For 6 crystals of space group P3m1 that contain copper, the table gives the densities of states near the Fermi level as calculated with revPBE in SIESTA 5.4.2. The structures had been relaxed with PBEsol before these calculations. The column of mean atomic mass comes from the formula, not from the calculations.

| crystal | DOS within 0.2 eV of the Fermi level (states/eV per atom) | mean atomic mass (u) |
|---|---|---|
| Al3CoCu | 0.27 | 40.69 |
| AlCuAg2 | 0.27 | 76.57 |
| TiCuAg2 | 0.56 | 81.79 |
| CuRu | 1.07 | 82.31 |
| CuAg2Ru | 0.80 | 95.09 |
| CoCu2Pt3 | 0.72 | 128.54 |

For TiCuAg2 and CuRu, the mean atomic mass is almost the same (81.79 u, 82.31 u), while the density of states near the Fermi level differs clearly (0.56 states/eV per atom, 1.07 states/eV per atom). Where the mean atomic mass is higher, the density of states near the Fermi level is mostly higher as well. One exception is CoCu2Pt3, whose mean atomic mass (128.54 u) is higher than that of CuRu (82.31 u) while its density of states near the Fermi level (0.72 states/eV per atom) is lower than that of CuRu (1.07 states/eV per atom).